**Calculated elastic constant C12 and shear modulus of crystals of three elements**

This table lists the elastic constant C12 and shear modulus of 17 crystals of three elements, which I calculated with SevenNet-l3i5 in SevenNet.

\begin{tabular}{lrrr}
\hline
crystal & structure & C12 (GPa) & shear modulus (GPa) \\
\hline
Cs2RbI3 & I4/mmm & 9.86 & 2.51 \\
Sn2Te3Se & R-3m & 17.67 & 7.51 \\
Pb3Te2S & P-3m1 & 24.74 & 20.86 \\
Hg7SeS6 & R3m & 38.99 & 13.33 \\
Cu2BrCl & P3m1 & 42.19 & 9.94 \\
ThSO & P4/nmm & 87.96 & 55.85 \\
ZnBi2O6 & P4\_2/mnm & 95.64 & 46.65 \\
Zr6BiSb & P-6m2 & 95.75 & 17.26 \\
BaGeO3 & cubic perovskite & 96.07 & 100.47 \\
Cu6PdSn & P4/mmm & 108.12 & 35.22 \\
GaBiO3 & P6\_3/mmc & 122.08 & 44.76 \\
Co2AuSn & P-6m2 & 134.94 & 26.98 \\
Ta6CuAu & Pm-3 & 135.51 & 49.04 \\
Al3InO6 & R3 & 156.78 & 105.53 \\
TaWC & R3m & 169.15 & 57.90 \\
ZrCrN2 & P4/mmm & 190.63 & 86.74 \\
ZrTaN2 & P-6 & 254.40 & 104.42 \\
\hline
\end{tabular}

On the whole, a higher elastic constant C12 goes with a higher shear modulus in this table. Co2AuSn has a higher elastic constant C12 than ThSO (134.94 GPa against 87.96 GPa), yet its shear modulus is lower (26.98 GPa against 55.85 GPa). Of the crystals in the table, 3 contain tantalum. Their mean elastic constant C12 is 186.35 GPa, while the others average 87.24 GPa.